### Comparing electron affinity, ionisation energy and minimum direct gap among films that contain carbon

Below, 6 films that contain carbon are compared by their electron affinity, ionisation energy and minimum direct gap, each calculated with HSE06@PBE as implemented in GPAW. The crystal structures had been relaxed beforehand with LDA.

| crystal | crystal structure | film | electron affinity (eV) | ionisation energy (eV) | minimum direct gap (eV) |
|---|---|---|---|---|---|
| NaCNO(11-20) | R3m | 3.5 Å | 1.3 | 7.575 | 6.4 |
| Al2CO(11-20) | P-6m2 | 3.4 Å | 3.0 | 6.119 | 3.6 |
| SiC(10-10) | wurtzite | 13.3 Å, H-capped | 2.0 | 5.551 | 4.0 |
| BaCO3(001) | Pnma | 8.9 Å | 0.6 | 5.449 | 4.9 |
| HfSiC2(11-20) | P3m1 | 10.0 Å | 2.0 | 4.120 | 2.1 |
| Y3C2Br(11-20) | P-3m1 | 7.2 Å | 1.8 | 2.941 | 1.1 |

The ionisation energy and the minimum direct gap tend to rise together, with a higher ionisation energy generally accompanied by a larger minimum direct gap. Al2CO(11-20) does not fit this tendency: its ionisation energy is higher than that of BaCO3(001) (6.119 eV against 5.449 eV), yet its minimum direct gap is smaller (3.6 eV against 4.9 eV). The mean ionisation energy is 6.381 eV among the 3 crystals that contain oxygen and 4.204 eV among the rest. The ionisation energy spans from 2.941 eV for Y3C2Br(11-20) up to 7.575 eV for NaCNO(11-20).